We report calculated band gaps for 12 crystals that contain aluminium. Calculations used r2SCAN in VASP. Geometries were taken from a preceding PBEsol relaxation. The mean atomic mass column is obtained from composition alone, not from the calculations.

```
crystal,structure,band gap (eV),mean atomic mass (u)
Al5InN6,C2/m,4.111,28
NbAlO4,P2_12_12,2.740,31
Zn2Al2O5,P6_3/mmc,2.673,29
ZnAl2Se4,spinel,2.122,62
AlAgSeS,Cc,2.057,61
InAlN2,P4/mmm,1.894,42
Al4GaSb5,Imm2,1.271,79
AlGaSbP,Cm,0.800,62
Al2Ni7Sn2,P-6m2,0.000,64
AlRuBi2O6,P4/mmm,0.000,64
Ti2CrAl12Mo,P4/mmm,0.000,35
AlIn,P4/mmm,0.000,71
```

A larger band gap is mostly accompanied by a lower mean atomic mass. Compared with Ti2CrAl12Mo, ZnAl2Se4 has a larger band gap (2.122 eV against 0.000 eV), while its mean atomic mass is higher (62 u against 35 u).